# Calculated values of mean nearest-neighbour distance and density across crystals that contain iron

What follows is a table of mean nearest-neighbour distance and density for 10 crystals that contain iron, computed with the chgnet package at the CHGNet 0.3.0 level. The mean atomic mass is included for reference and comes from the formula, not from the calculations.

\begin{tabular}{lrrrr}
\hline
crystal & structure & mean nearest-neighbour distance (Å) & density (g/cm³) & mean atomic mass (u) \\
\hline
FeCo2Pd & I4/mmm & 2.5805 & 9.4 & 70 \\
FeCo3Si2 & C2/m & 2.3519 & 7.3 & 48 \\
RbFeCl3 & P6\_3/mmc & 2.6273 & 3.2 & 50 \\
FeNi2 & I4/mmm & 2.4705 & 8.8 & 58 \\
FeRh & CsCl type & 2.6042 & 9.7 & 79 \\
YFeCu & Imma & 2.6979 & 7.0 & 69 \\
FeHO2 & Pnma & 1.4197 & 4.1 & 22 \\
Nd2FeO4 & I4/mmm & 2.1154 & 7.1 & 58 \\
Fe3O4 & Fd-3m & 1.9682 & 5.0 & 33 \\
Fe2OF3 & Cmcm & 2.0130 & 4.2 & 31 \\
\hline
\end{tabular}

The mean nearest-neighbour distance ranges from 1.4197 Å for FeHO2 up to 2.6979 Å for YFeCu. The mean nearest-neighbour distances and mean atomic masses in the table broadly rise together, so that a crystal with a larger mean nearest-neighbour distance usually also has a higher mean atomic mass.

An example that runs the other way is RbFeCl3, whose mean nearest-neighbour distance of 2.6273 Å is larger than the 2.5805 Å of FeCo2Pd, while its mean atomic mass, 50 u, is lower than the 70 u found for FeCo2Pd. The same kind of departure appears when YFeCu is compared with FeRh. The mean nearest-neighbour distance of YFeCu is larger, at 2.6979 Å versus 2.6042 Å, while its mean atomic mass is lower, at 69 u versus 79 u. With mean nearest-neighbour distances of 2.6273 Å and 2.6042 Å, RbFeCl3 and FeRh are almost alike in this respect, yet their mean atomic masses differ clearly, at 50 u and 79 u.